**A table of lattice parameter b, lattice parameter a and density for crystals of space group P2 that contain oxygen**

Using UPET 0.3.1 with PET-MAD-S 1.6, the lattice parameter b, lattice parameter a and density were calculated for 14 crystals of space group P2 that contain oxygen, and the table below gives the values.

```
crystal     b (Å)  a (Å)  density (g/cm³)
Ti3GeO8    5.4400   4.51              4.8
SnSiO4     5.0075   5.78              3.9
MgCdMo2O8  5.7932   4.86              5.4
ZrHfGe2O8  5.4588   5.43              6.2
TiGe3O8    5.3565   4.39              5.8
SiGeO4     4.9570   5.54              3.5
AlAgMo2O8  5.7295   4.67              5.7
Hf2TiGeO8  5.4614   5.44              6.7
ZrHfTi2O8  5.5091   5.49              5.3
V2GaInO8   5.5785   4.58              5.6
ZrHf2TiO8  5.5866   5.58              6.4
ZnCdMo2O8  5.8338   4.85              5.9
ZnCdWMoO8  5.8089   4.85              6.9
MgCdW2O8   5.7817   4.85              7.5
```

Among these crystals, the largest lattice parameter a belongs to SnSiO4 (5.78 Å) and the smallest lattice parameter a to TiGe3O8 (4.39 Å). Here, lattice parameter a and lattice parameter b vary without any clear connection between them. The 4 crystals that contain hafnium have a mean lattice parameter a of 5.49 Å, the others one of 4.89 Å.